# Results for crystals of space group Amm2: density, formation energy and mean nearest-neighbour distance

The following table presents the density, formation energy and mean nearest-neighbour distance of 10 crystals of space group Amm2, as calculated with PET-OMat-S using UPET. The mean atomic mass follows from the formula of each compound and is included for reference, not as a calculated result.

```
crystal       density (g/cm³)  formation energy (eV/atom)  mean nearest-neighbour distance (Å)  mean atomic mass (u)
Mg6CuSb                  3.19                       -0.03                               2.8658                 41.39
Al2Sb2AsP3               3.80                        0.00                               2.4613                 58.17
Ga4SbAs2P                4.91                       -0.26                               2.4639                 72.68
La2CdGe                  6.50                       -0.55                               3.0366                115.72
ZrHf2Ti3C2N4             8.38                       -1.50                               2.1660                 55.99
Al5CoNiPt2Ru             9.26                       -0.79                               2.5443                 74.38
NiPd5Ge3                10.03                       -0.49                               2.4832                 89.85
Ta2SiS                  10.47                       -0.15                               2.4649                105.51
Fe2Ni4PdPt              10.86                       -0.11                               2.5137                 81.00
LaHfCoAu                11.23                       -0.31                               2.6240                143.33
```

The density ranges from 3.19 g/cm³ for Mg6CuSb to 11.23 g/cm³ for LaHfCoAu. Crystals with a higher density generally have a higher mean atomic mass as well, although the relation is not strict. A counterexample is provided by Fe2Ni4PdPt and La2CdGe. With a density of 10.86 g/cm³, Fe2Ni4PdPt exceeds the 6.50 g/cm³ of La2CdGe in this respect, yet its mean atomic mass is lower: 81.00 u, as opposed to 115.72 u for La2CdGe. That La2CdGe is less dense than Fe2Ni4PdPt while having the heavier atoms is explained by the space they occupy: 29.546 Å³ per atom in La2CdGe and 12.380 Å³ in Fe2Ni4PdPt. Density depends only on mean atomic mass and volume per atom, and here the volume prevails. Taken as a group, the 3 crystals that contain antimony reach a mean density of 3.97 g/cm³. The mean for the rest of the table is 9.53 g/cm³.